### Point defects in crystals that contain aluminium: maximum gap near the Fermi level and distance to the site's neighbours

Listed below are the maximum gap near the Fermi level and distance to the site's neighbours of 7 point defects in crystals that contain aluminium, as calculated with r2SCAN in the unnamed code.

```
crystal,crystal structure,defect,max. gap near the Fermi level (eV),mean distance to neighbours (Å)
AlP,zinc blende,12.5% Br,0.982,2.98
Al8SbAs7,C2,14.3% Sn,1.040,2.64
AlGa5N6,Cm,"In-doped, cell of 48 atoms",2.505,2.11
AlGa2N3,Imm2,5.56% Sn,2.636,2.07
TaNbAl2O8,Pnc2,"W-doped, cell of 48 atoms",2.678,1.98
ZnAl2O4,spinel,"Co-doped, cell of 28 atoms",2.456,1.95
Al3GaO6,Cm,"Ge-doped, cell of 40 atoms",2.880,1.88
```

Sorting by distance to the site's neighbours brings out a trend: the maximum gap near the Fermi level is mostly smaller where the distance to the site's neighbours is larger, even if not in every case. Not every pair follows this. AlGa2N3 with 5.56% Sn has a larger distance to the site's neighbours than Co-doped ZnAl2O4, 2.07 Å against 1.95 Å, yet its maximum gap near the Fermi level is larger: 2.636 eV against 2.456 eV. A mean distance to the site's neighbours of 1.94 Å is found for the 3 crystals that contain oxygen, and one of 2.45 Å for all others. The largest distance to the site's neighbours in the table belongs to AlP with 12.5% Br, at 2.98 Å, and the smallest to Ge-doped Al3GaO6, at 1.88 Å.